Distance to the site's neighbours, maximum atomic spin moment, gap between filled and empty levels and change in volume per atom of ruthenium-doped crystals

Unnamed-code calculations with r2SCAN+D3(BJ)-ATM provided the distance to the site's neighbours, maximum atomic spin moment, gap between filled and empty levels and change in volume per atom of the 8 ruthenium-doped crystals in the table.

| crystal | crystal structure | defect | mean distance to neighbours (Å) | max. spin moment of an atom (μB) | gap between filled and empty levels (eV) | change in volume (%) |
|---|---|---|---|---|---|---|
| CdTe | zinc blende | Ru-doped, cell of 32 atoms | 2.6206 | 1.496 | 0.00 | -1.600 |
| SnO2 | P4_2/mnm | Ru-doped, cell of 24 atoms | 2.0046 | 1.309 | 0.93 | -1.379 |
| KNbO3 | Amm2 | Ru-doped, cell of 40 atoms | 1.9726 | 1.559 | 1.28 | -1.373 |
| K2TaNbO6 | P4/mmm | Ru-doped, cell of 40 atoms | 1.9646 | 1.490 | 0.83 | -0.984 |
| LiNbO3 | R-3 | Ru-doped, cell of 40 atoms | 1.9646 | 1.659 | 1.77 | -0.856 |
| ZnS | P6_3mc | Ru-doped, cell of 48 atoms | 2.3323 | 1.296 | 0.00 | 0.066 |
| MoSe2 | P6_3/mmc | Ru-doped, cell of 24 atoms | 2.4997 | 0.688 | 0.00 | 0.145 |
| ZrO2 | P4_2/nmc | Ru-doped, cell of 48 atoms | 1.9662 | 1.262 | 0.78 | 0.602 |

The gap between filled and empty levels tends to fall as the distance to the site's neighbours rises across the table. Ru-doped SnO2 departs from this tendency: its distance to the site's neighbours is larger than that of Ru-doped ZrO2 (2.0046 Å against 1.9662 Å), yet its gap between filled and empty levels is larger (0.93 eV against 0.78 eV). For the 5 crystals that contain oxygen, the distance to the site's neighbours averages 1.9745 Å. The remaining crystals average 2.4842 Å.